## Summary of band gaps for crystals of space group P4/mmm that contain chlorine

Calculations with G0W0@PBE in ABINIT gave the band gaps listed here for 12 crystals of space group P4/mmm that contain chlorine. Before these calculations, the crystal structures were relaxed with PBE. The mean atomic mass followed directly from the chemical formula.

| crystal | band gap (eV) | mean atomic mass (u) |
|---|---|---|
| NaLiCl2 | 8.2 | 25 |
| Na2BrCl | 7.1 | 40 |
| K2BrCl | 7.3 | 48 |
| BaSrCl4 | 7.4 | 61 |
| Rb2BrCl | 6.4 | 72 |
| Ag2BrCl | 1.9 | 83 |
| In2BrCl | 2.0 | 86 |
| Cs2BrCl | 6.6 | 95 |
| CsPbBrCl2 | 3.0 | 98 |
| CsPbBr2Cl | 2.9 | 107 |
| CsSnI2Cl | 1.0 | 108 |
| Tl2BrCl | 3.3 | 131 |

Crystals with a higher mean atomic mass mostly had a smaller band gap. Tl2BrCl and Ag2BrCl went against this. Tl2BrCl had the higher mean atomic mass, 131 u against 83 u, but its band gap, 3.3 eV, was larger than the 1.9 eV of Ag2BrCl. The series Na2BrCl 7.1 eV, K2BrCl 7.3 eV, Rb2BrCl 6.4 eV, Cs2BrCl 6.6 eV differed in one element only, taken down a group, but the band gap showed no steady trend.